### A table of minimum optical phonon frequency and lattice parameter a for crystals of space group Pmmm that contain platinum

The minimum optical phonon frequency and lattice parameter a shown below were not measured but calculated, with SevenNet-0 in SevenNet 0.13.0, for 14 crystals of space group Pmmm that contain platinum.

| crystal | min. optical phonon at Γ (cm⁻¹) | a (Å) |
|---|---|---|
| NiPtIrRu | 39.16 | 3.7575 |
| FeNiAuPt | 49.22 | 3.7729 |
| MnCoNiPt | 57.27 | 3.6971 |
| FeCoNiPt | 61.70 | 3.6590 |
| MnNiPtRu | 63.12 | 3.5620 |
| Fe2PdPt | 64.18 | 2.6863 |
| MnFeCo5Pt | 66.63 | 3.5052 |
| Ni2PdPt | 73.37 | 2.7194 |
| Fe2Ni5Pt | 82.11 | 3.5832 |
| Fe2NiPt | 83.49 | 2.6421 |
| CoNi2Pt | 87.14 | 2.6186 |
| FeNiPdPt | 87.90 | 3.7021 |
| Mn2PdPt | 96.98 | 2.9743 |
| Co2NiPt | 98.68 | 2.6244 |

The minimum optical phonon frequency and the lattice parameter a generally move in opposite directions here: where the minimum optical phonon frequency is higher, the lattice parameter a is usually smaller. The comparison of FeNiPdPt with Fe2PdPt goes against the trend. Although FeNiPdPt has the higher minimum optical phonon frequency of the two, 87.90 cm⁻¹ rather than 64.18 cm⁻¹, its lattice parameter a is larger: 3.7021 Å against 2.6863 Å.